## Distance to the site's neighbours and change in volume per atom of gallium-doped crystals

Each row holds one of 9 gallium-doped crystals, with its distance to the site's neighbours and change in volume per atom as calculated by MACE-MPA-0 in MACE.

\begin{tabular}{lrrrr}
\hline
crystal & crystal structure & defect & mean distance to neighbours (Å) & change in volume (\%) \\
\hline
Cd2HgS3 & P3m1 & Ga-doped, cell of 24 atoms & 2.35 & -2.10 \\
SnSiO4 & Cmmm & Ga-doped, +2\% biaxial strain in the (001) plane, cell of 24 atoms & 2.01 & -1.86 \\
InN & wurtzite & Ga-doped, cell of 36 atoms & 2.01 & -1.80 \\
Cr2CoO4 & spinel & Ga-doped, cell of 28 atoms & 1.90 & -0.40 \\
Al3AsP2 & C222 & Ga-doped, cell of 24 atoms & 2.41 & 0.14 \\
Hf2ZnCuSi4 & P-4m2 & Ga-doped, cell of 32 atoms & 2.57 & 0.26 \\
Si & diamond & Ga-doped, cell of 54 atoms & 2.39 & 0.43 \\
HfSiC2 & R3m & Ga-doped, cell of 28 atoms & 2.24 & 1.48 \\
SiO2 & C2/c & Ga-doped, cell of 36 atoms & 1.82 & 7.29 \\
\hline
\end{tabular}

Ga-doped SiO2 shows the smallest distance to the site's neighbours (1.82 Å), while Ga-doped Hf2ZnCuSi4 shows the largest (2.57 Å). The distance to the site's neighbours and the change in volume per atom show no clear relation in this table. Averaged over the 3 crystals that contain oxygen, the distance to the site's neighbours comes to 1.91 Å. The other crystals give a mean of 2.33 Å.